The band gap, mean nearest-neighbour distance and density of crystals that contain sulfur

This table gives 11 crystals that contain sulfur and their band gap, mean nearest-neighbour distance and density. All values come from MS-B86bl calculations run in VASP 6.6.1.

| crystal | structure | band gap (eV) | mean nearest-neighbour distance (Å) | density (g/cm³) |
|---|---|---|---|---|
| SrS3 | Aea2 | 1.672 | 2.3236 | 2.84 |
| Ca3SeS2 | P-3m1 | 2.695 | 2.9156 | 2.91 |
| ZrSiS4 | I4_1/amd | 1.856 | 2.2140 | 3.17 |
| Sr3SeS2 | P-3m1 | 2.819 | 3.0830 | 3.79 |
| VCu3S4 | P-43m | 1.228 | 2.2460 | 3.90 |
| Cu3AsS4 | P-43m | 0.000 | 2.2872 | 4.41 |
| GaCuSeS | Cc | 0.617 | 2.3324 | 4.95 |
| HgPb3S4 | P-43m | 0.233 | 2.7146 | 5.81 |
| HgPbS2 | P-4m2 | 0.713 | 2.6733 | 6.25 |
| Hg3PbS4 | P-43m | 0.738 | 2.6320 | 6.74 |
| HgS | zinc blende | 0.000 | 2.5850 | 7.26 |

No clear link between the band gap and the mean nearest-neighbour distance appears in these data. Of the crystals in the table, Sr3SeS2 has the largest mean nearest-neighbour distance, at 3.0830 Å. ZrSiS4 has the smallest, at 2.2140 Å.